This exercise uses 6 crystals of space group Pm. Their mean nearest-neighbour distance, Poisson's ratio and shear modulus come from calculations with PET-OMat-S in UPET 0.3.1. The mean atomic mass is not a calculated result. It follows from the formula.

| crystal | mean nearest-neighbour distance (Å) | Poisson's ratio | shear modulus (GPa) | mean atomic mass (u) |
|---|---|---|---|---|
| SiGeSnN4 | 1.8171 | 0.342 | 51 | 39 |
| V3Ga3N8 | 1.8351 | 0.344 | 45 | 34 |
| Co3PtSi2Ge2 | 2.3442 | 0.309 | 73 | 72 |
| TiNi6Ir2Si3 | 2.3764 | 0.355 | 67 | 72 |
| SiGe | 2.4022 | 0.210 | 52 | 50 |
| Pd3Pt2IrSi3 | 2.4264 | 0.357 | 53 | 110 |

Sort the crystals by mean atomic mass. The shear modulus then mostly grows as well. So a higher mean atomic mass tends to mean a higher shear modulus. Compare Pd3Pt2IrSi3 and Co3PtSi2Ge2. The mean atomic mass is higher for Pd3Pt2IrSi3, 110 u against 72 u. Still, the shear modulus of Pd3Pt2IrSi3 is lower, 53 GPa against 73 GPa. Of all the crystals, Co3PtSi2Ge2 has the highest shear modulus. It is 73 GPa. At the other end stands V3Ga3N8, with 45 GPa. Whether all of these crystals can be made is not shown by calculations of this kind. Some exist only on paper.